The table below lists the outward shift of the neighbours, defect formation energy, maximum shift of a host atom and density of states near the Fermi level of 8 point defects in crystals that contain nitrogen, calculated with r2SCAN in the unnamed plane-wave code.

```
crystal	crystal structure	defect	mean outward shift of neighbours (Å)	defect formation energy (eV)	max. shift of a host atom (Å)	DOS within 0.4 eV of the Fermi level (states/eV per atom)
Zr4CN3	C2/m	Zr vacancy (next to 2 C and 4 N), cell of 31 atoms	0.1	5.75	0.140	0.252
HfTi2N3	P-3m1	N vacancy (next to 6 Ti), cell of 23 atoms	0.1	3.19	0.071	0.404
Hf3CN2	Immm	C vacancy, cell of 29 atoms	0.1	2.48	0.084	0.260
Ta4Nb4CN3	P3m1	N vacancy (site 2 of 3), cell of 47 atoms	0.0	3.23	0.027	0.471
MoN	P6_3/mmc	N vacancy, −0.8% biaxial strain in the (0001) plane, cell of 31 atoms	0.0	0.52	0.044	0.389
Ta2NbN3	P3	N vacancy (next to 2 Nb and 3 Ta), cell of 35 atoms	0.0	3.60	0.072	0.183
Al5GaAs3N3	P3m1	N vacancy (site 2 of 3), cell of 47 atoms	-0.1	3.56	0.578	0.129
Hf2AlN	P6_3/mmc	Al-on-Hf antisite, cell of 32 atoms	-0.1	2.23	0.095	0.319
```

In this set, a larger maximum shift of a host atom generally comes with a lower density of states near the Fermi level, although the relation is not strict. The rule does not hold for every pair. Although the Al-on-Hf antisite in Hf2AlN has the larger maximum shift of a host atom (0.095 Å, compared with 0.072 Å for the N vacancy in Ta2NbN3), its density of states near the Fermi level of 0.319 states/eV per atom is higher than the 0.183 states/eV per atom of the N vacancy in Ta2NbN3. The N vacancy in HfTi2N3 and the N vacancy in Ta2NbN3 have nearly the same maximum shift of a host atom (0.071 Å and 0.072 Å), but their density of states near the Fermi level differs clearly: 0.404 states/eV per atom against 0.183 states/eV per atom. The maximum shift of a host atom ranges from 0.027 Å for the N vacancy in Ta4Nb4CN3 to 0.578 Å for the N vacancy in Al5GaAs3N3.